**Table of band gaps: crystals that contain titanium**

For 9 crystals that contain titanium, the band gaps given here were computed at the LDA+U level using VASP. Structural relaxation was carried out beforehand with PBEsol, and the resulting structures were used without further change. The mean atomic mass requires no calculation beyond the chemical formula of each crystal.

\begin{tabular}{lrrr}
\hline
crystal & structure & mean atomic mass (u) & band gap (eV) \\
\hline
ZrTiPb2O6 & R3m & 64.9 & 2.78 \\
HfTi2WO8 & Pmm2 & 48.8 & 0.00 \\
TiTaO4 & Cmmm & 48.8 & 0.00 \\
BaSrTi2O6 & P4/mmm & 41.7 & 2.07 \\
ZrTi2Pb3O9 & Cm & 63.5 & 2.46 \\
SrHfTi2O6 & R32 & 45.8 & 0.00 \\
SrHfTiPbO6 & Pmm2 & 61.7 & 2.64 \\
Ti2VWO8 & Pm & 38.2 & 0.00 \\
SrHfTiSnO6 & Pmm2 & 52.9 & 1.79 \\
\hline
\end{tabular}

For the 3 entries that contain lead, the band gap averages 2.63 eV. The corresponding mean for the other entries is 0.64 eV. In general, the band gap rises with the mean atomic mass, though not in every case. One departure concerns HfTi2WO8 and BaSrTi2O6. The mean atomic mass is 48.8 u for HfTi2WO8 and 41.7 u for BaSrTi2O6, while the band gap is 0.00 eV and 2.07 eV respectively, so the band gap of HfTi2WO8 is smaller despite the higher mean atomic mass.